**Crystals that contain scandium: volume per atom and shear modulus**

Each row is one of 10 crystals that contain scandium. The volume per atom and shear modulus come from calculations with PET-OMat-S. The program was UPET.

\begin{tabular}{lrrr}
\hline
crystal & structure & volume per atom (Å³) & shear modulus (GPa) \\
\hline
YSc3In2N6 & Pmm2 & 12.6 & 104.6 \\
ScGaN2 & Pmn2\_1 & 13.1 & 59.2 \\
Sc2AlGa3N6 & P2/m & 10.2 & 109.2 \\
YSc2Al2N5 & C2/m & 11.0 & 116.3 \\
Y2Sc3In3N8 & Pmm2 & 12.9 & 102.1 \\
Sc3CoCu2 & P-3m1 & 16.5 & 40.7 \\
Y2ScGaN4 & P-42m & 15.7 & 42.8 \\
SrScC4 & C2/m & 14.6 & 34.0 \\
ErScC4 & Pmmm & 9.9 & 91.9 \\
LiScTeS & Pmm2 & 22.7 & 30.4 \\
\hline
\end{tabular}

The highest shear modulus belongs to YSc2Al2N5, with 116.3 GPa. The lowest shear modulus belongs to LiScTeS, with 30.4 GPa. On the whole, a crystal with a higher shear modulus has a smaller volume per atom. This is a tendency, not a law. YSc3In2N6 and ErScC4 break the pattern. With 104.6 GPa against 91.9 GPa, YSc3In2N6 has the higher shear modulus. Its volume per atom of 12.6 Å³ is larger than the 9.9 Å³ of ErScC4. 6 crystals in the table contain nitrogen. Their mean shear modulus is 89.0 GPa. The rest average 49.2 GPa.